# Calculated Young's modulus and volume per atom of crystals that contain cobalt

This table reports calculated Young's modulus and volume per atom for 7 crystals that contain cobalt. All values come from PBEsol calculations performed in VASP 6.6.1.

| crystal | structure | Young's modulus (GPa) | volume per atom (Å³) |
|---|---|---|---|
| CoAuSb4 | P2/m | 112 | 22.551 |
| Hf2Co | antifluorite | 66 | 18.804 |
| NbCoPb | half-Heusler | 175 | 17.797 |
| TaCo2Mo | Cmmm | 227 | 13.049 |
| TaCo3 | Cu3Au type | 379 | 11.548 |
| NaCo2AgO4 | C2/m | 121 | 9.821 |
| Be5Co | F-43m | 322 | 7.919 |

An inverse relation between volume per atom and Young's modulus is apparent. Crystals whose volume per atom is larger generally have a lower Young's modulus, though not in every case. One departure from the trend concerns TaCo2Mo and NaCo2AgO4. With 13.049 Å³ against 9.821 Å³, TaCo2Mo has the larger volume per atom, but its Young's modulus (227 GPa) is higher than that of NaCo2AgO4 (121 GPa).